**Crystals of space group Fddd that contain arsenic and their calculated lattice parameter a and lattice parameter b**

For 9 crystals of space group Fddd that contain arsenic, we calculated the lattice parameter a and lattice parameter b with PBE, using VASP 6.6.1. The results are collected in the table below. Only the mean atomic mass is not a computed quantity here, as it is determined by the formula.

```
crystal   mean atomic mass (u)  a (Å)   b (Å)
MnSnAs                   82.86  5.026   9.409
BaCo2As4                 79.27  5.748   9.943
DyNi2As4                 82.80  5.587   8.999
BaFe2As4                 78.39  5.790   9.863
SrFe2As4                 71.29  5.711   9.631
SrCo2As4                 72.17  5.677   9.700
BaNi2As4                 79.20  5.720  10.310
BaMn2As4                 78.13  5.814   9.913
LaCo2As4                 79.49  5.601   9.513
```

The largest lattice parameter a in the table belongs to BaMn2As4 (5.814 Å), and the smallest to MnSnAs (5.026 Å). Crystals with a larger lattice parameter a tend to have a larger lattice parameter b as well, although the trend is not strict.

BaFe2As4 runs against this trend. Its lattice parameter a is larger than that of BaNi2As4 (5.790 Å against 5.720 Å), yet its lattice parameter b is smaller (9.863 Å against 10.310 Å). Averaged over the 4 crystals that contain barium, the lattice parameter a is 5.768 Å. For the remaining crystals, the average is 5.520 Å.